**Results for crystals of space group Pm that contain sulfur: maximum zone-centre phonon frequency without LO shift, formation energy, lattice parameter b and bulk modulus**

We report the maximum zone-centre phonon frequency without LO shift, formation energy, lattice parameter b and bulk modulus of 7 crystals of space group Pm that contain sulfur. All values were computed with SevenNet-0+D3(BJ) in SevenNet.

| crystal | max. phonon at Γ, no LO shift (cm⁻¹) | formation energy (eV/atom) | b (Å) | bulk modulus (GPa) |
|---|---|---|---|---|
| GaIn3Se2S2 | 285.50 | −0.56 | 3.863 | 32 |
| Ga3In5Se5S3 | 295.43 | −0.56 | 3.856 | 33 |
| Ga3InSe2S2 | 301.73 | −0.62 | 3.748 | 29 |
| HfSnSe2S2 | 292.03 | −1.00 | 3.711 | 37 |
| Zr3HfSe6S2 | 304.67 | −1.42 | 3.701 | 33 |
| HfSn3SeS7 | 303.50 | −0.80 | 3.682 | 32 |
| ZrHfSn2S8 | 323.15 | −1.10 | 3.657 | 38 |

We observe an inverse trend between the maximum zone-centre phonon frequency without LO shift and the lattice parameter b. Exceptions may occur. The trend does not hold for Ga3In5Se5S3 and HfSnSe2S2. Ga3In5Se5S3 has a maximum zone-centre phonon frequency without LO shift of 295.43 cm⁻¹, which is higher than the 292.03 cm⁻¹ of HfSnSe2S2. Its lattice parameter b of 3.856 Å is still larger than the 3.711 Å of HfSnSe2S2. We separate the 3 crystals that contain indium from the rest. Their mean maximum zone-centre phonon frequency without LO shift is 294.22 cm⁻¹, against 305.84 cm⁻¹ for the others.

Whether every crystal here can be made is not settled by such calculations. Some of them are known only on paper.